Density of states near the Fermi level and formation energy of crystals of four elements

We calculated the density of states near the Fermi level and formation energy for 15 crystals of four elements, using PBEsol in VASP, and collected the results in the table that follows.

| crystal | DOS within 0.2 eV of the Fermi level (states/eV per atom) | formation energy (eV/atom) |
|---|---|---|
| MnFeCoNi (P4mm) | 1.07 | 0.0026 |
| Fe2Ni4PtIr (Pmm2) | 1.02 | -0.0676 |
| CaZrMn4Si4 (C2/m) | 0.55 | -0.5399 |
| RbKMn2O3 (R-3m) | 0.53 | -1.1680 |
| PdPtSbP (P3m1) | 0.47 | -0.3138 |
| MnCrSeS (P3m1) | 0.46 | -0.3802 |
| LaYTi2O6 (Fm-3m) | 0.39 | -3.2200 |
| CuGe4Te3Se2 (Cm) | 0.38 | -0.1068 |
| ZrHfTiS6 (P3m1) | 0.35 | -1.2429 |
| Zr2Nb2MoC5 (R-3m) | 0.33 | -0.5771 |
| HfTaNb2C4 (R3m) | 0.30 | -0.7665 |
| CoNiWSi6 (P3m1) | 0.28 | -0.3051 |
| CoNi2Si3Ge3 (I-4m2) | 0.24 | -0.3400 |
| Rb2GaAuH6 (Fm-3m) | 0.14 | -0.0741 |
| AlGaBSb3 (P3m1) | 0.04 | 0.2060 |

Of all the crystals here, the formation energy is highest for AlGaBSb3 (0.2060 eV/atom) and lowest for LaYTi2O6 (-3.2200 eV/atom). If you try to line up the densities of states near the Fermi level against the formation energies, no clear pattern comes out for these crystals.